# Results for niobium-doped crystals: maximum gap near the Fermi level and substitution energy

We calculated the maximum gap near the Fermi level and substitution energy of 13 niobium-doped crystals with PBEsol, using the unnamed plane-wave code. The values are collected below.

| crystal | crystal structure | defect | max. gap near the Fermi level (eV) | substitution energy (eV) |
|---|---|---|---|---|
| ScV2AgO7 | C2 | Nb-doped, cell of 33 atoms | 1.817 | −0.6 |
| BiVO4 | I4_1/amd | Nb-doped, cell of 36 atoms | 2.271 | −0.2 |
| Hf3SiO8 | Immm | Nb-doped, cell of 48 atoms | 2.551 | 0.1 |
| Na2MoO4 | spinel | Nb-doped, cell of 56 atoms | 4.264 | 1.1 |
| HfTiO4 | I-4m2 | Nb-doped, cell of 30 atoms | 2.608 | 1.3 |
| LiLaTi2O6 | Pmm2 | Nb-doped, cell of 40 atoms | 1.964 | 1.4 |
| HfTi3O8 | C222 | Nb-doped, cell of 36 atoms | 2.396 | 1.5 |
| Ba2ZrHfO6 | P4/mmm | Nb-doped, cell of 40 atoms | 2.959 | 2.8 |
| Zr2HfGeO8 | Pm | Nb-doped, cell of 24 atoms | 3.605 | 3.1 |
| ZrO2 | P4_2/nmc | Nb-doped, cell of 24 atoms | 3.433 | 3.3 |
| Zr3HfO8 | I-42m | Nb-doped, cell of 48 atoms | 3.453 | 3.4 |
| ZrHfSiGeO8 | I-4 | Nb-doped, cell of 48 atoms | 3.071 | 3.5 |
| CaF2 | fluorite | Nb-doped, cell of 24 atoms | 6.203 | 7.5 |

Of all entries, Nb-doped CaF2 reaches the largest maximum gap near the Fermi level with 6.203 eV, while Nb-doped ScV2AgO7 stays at 1.817 eV, the smallest value listed. The substitution energy mostly follows the maximum gap near the Fermi level. A crystal whose maximum gap near the Fermi level is larger usually also has a higher substitution energy. Nb-doped Na2MoO4 goes against this tendency. Its maximum gap near the Fermi level is larger than that of Nb-doped Ba2ZrHfO6 (4.264 eV against 2.959 eV), yet its substitution energy is lower (1.1 eV against 2.8 eV). Crystals that contain titanium (3 of them) average 2.323 eV in maximum gap near the Fermi level, compared with 3.363 eV for the remaining entries.

Energies of the neutral defects here are computed for atoms taken from or given to the pure elements.